Crystals of space group P3_212 and their calculated lattice parameter a and density

This table reports calculated lattice parameter a and density for 7 crystals of space group P3_212. The calculations were made with PBEsol in VASP. The mean atomic mass is fixed by the formula of each crystal and is therefore not a calculated result.

```
crystal  mean atomic mass (u)  a (Å)  density (g/cm³)
TaSiSn                 109.25  5.076           10.490
TaSiGe                  93.89  4.853           10.352
TaSiAs                  94.65  4.863           10.259
TaGaSi                  92.92  4.863           10.124
MoSiGe                  65.55  4.678            7.756
AlMoGe                  65.19  4.803            7.322
AlMoSi                  50.34  4.719            5.937
```

Of the crystals in the table, TaSiSn has the largest lattice parameter a (5.076 Å) and MoSiGe the smallest (4.678 Å). As a tendency, the lattice parameter a and the mean atomic mass rise together: the crystals whose lattice parameter a is larger are mostly those whose mean atomic mass is higher. TaGaSi does not fit this tendency: its lattice parameter a is larger than that of TaSiGe (4.863 Å against 4.853 Å), yet its mean atomic mass is lower (92.92 u against 93.89 u).